For 10 gallium vacancies in crystals that contain phosphorus, the outward shift of the neighbours and maximum shift of a host atom were calculated with PBEsol, using the unnamed code, and the results are collected in the table.

| crystal | crystal structure | defect | mean outward shift of neighbours (Å) | max. shift of a host atom (Å) |
|---|---|---|---|---|
| Al3Ga2Sb3P2 | R3m | Ga vacancy (site 1 of 2), cell of 39 atoms | −0.3 | 0.4 |
| GaPt5P | P4/mmm | Ga vacancy, cell of 27 atoms | 0.0 | 0.0 |
| Al4Ga3AsP6 | R3m | Ga vacancy (next to 3 As and 1 P), cell of 55 atoms | −0.3 | 0.3 |
| AlGa2SbP2 | Imm2 | Ga vacancy (next to 4 P), −2.25% biaxial strain in the (001) plane, cell of 29 atoms | −0.2 | 0.2 |
| AlGa2P3 | P3m1 | Ga vacancy (site 3 of 4), cell of 47 atoms | −0.1 | 0.2 |
| Ga7As3P4 | R3 | Ga vacancy (site 3 of 3), cell of 41 atoms | −0.2 | 0.2 |
| Al4Ga3P7 | R3m | Ga vacancy (site 2 of 3), cell of 41 atoms | −0.2 | 0.2 |
| Ga5As4P | Imm2 | Ga vacancy (next to 2 As and 2 P), cell of 29 atoms | −0.3 | 0.4 |
| AlGaInSb2P | C222_1 | Ga vacancy, cell of 23 atoms | −0.4 | 0.4 |
| Ga2In3As3P2 | R3m | Ga vacancy (next to 1 As and 3 P), cell of 29 atoms | −0.6 | 2.1 |

The maximum shift of a host atom and the outward shift of the neighbours move mostly in opposite directions: a larger maximum shift of a host atom usually goes with a smaller outward shift of the neighbours.